For 9 crystals of two elements, the bulk modulus, longitudinal speed of sound, shear modulus and volume per atom were calculated with PET-OMat-S in UPET and are given in the table.

| crystal | structure | bulk modulus (GPa) | longitudinal speed of sound (km/s) | shear modulus (GPa) | volume per atom (Å³) |
|---|---|---|---|---|---|
| Na9Pb4 | Cmcm | 15.56 | 2.39 | 7 | 30.54 |
| Ge2Sn3 | P4/mbm | 49.10 | 3.09 | 12 | 24.68 |
| ThGa | Cmcm | 75.82 | 3.57 | 36 | 25.88 |
| PdPt3 | Pmmm | 224.34 | 3.87 | 40 | 15.50 |
| AlPt | R-3m | 162.95 | 4.17 | 36 | 15.20 |
| In2S3 | R-3c | 69.94 | 4.58 | 22 | 22.93 |
| CrW | Cmmm | 251.72 | 5.48 | 124 | 14.10 |
| Si4Sn | C2/m | 72.55 | 6.29 | 45 | 22.99 |
| ScAl3 | Cu3Au type | 83.43 | 7.37 | 60 | 17.29 |

As a rule, a higher shear modulus goes with a higher longitudinal speed of sound, though not in every case. The tendency fails for PdPt3 and In2S3. Although PdPt3 has the higher shear modulus (40 GPa against 22 GPa), its longitudinal speed of sound is lower (3.87 km/s against 4.58 km/s).